This table collects PBEsol results for the density, volume per atom and density of states near the Fermi level of 9 crystals of space group Amm2. I performed the calculations with SIESTA. I list the mean atomic mass for reference. It follows from the chemical formula rather than from the calculations. Some of these crystals exist only on paper, and calculations like mine do not show whether all of them can be made.

```
crystal     density (g/cm³)  volume per atom (Å³)  mean atomic mass (u)  DOS within 0.2 eV of the Fermi level (states/eV per atom)
Al3NiCuRu3              8.2                12.763                 63.30                                                        0.9
YVCoAu                  9.0                18.257                 98.94                                                        0.7
TiAl2CoNi2              6.3                12.147                 46.36                                                        0.6
TiPtSi4                 7.0                14.135                 59.21                                                        0.5
ZrTiGe2                 6.8                17.323                 71.09                                                        0.4
TiNbAl4                 4.4                15.751                 41.45                                                        0.4
Au2PbSbP                9.9                25.389                150.77                                                        0.4
In3Cu3Ag4               9.5                16.975                 96.66                                                        0.3
GaIn3Sb3N               5.9                28.036                 99.18                                                        0.2
```

Of all entries, GaIn3Sb3N has the largest volume per atom (28.036 Å³) and TiAl2CoNi2 the smallest (12.147 Å³). I observe a tendency for the volume per atom to increase along with the mean atomic mass, with some exceptions.

An exception is found for Al3NiCuRu3 and TiNbAl4: the mean atomic mass of Al3NiCuRu3 is higher (63.30 u against 41.45 u), yet its volume per atom is smaller (12.763 Å³ against 15.751 Å³). The mean volume per atom is 13.554 Å³ for the 3 crystals that contain aluminium and 20.019 Å³ for those that do not.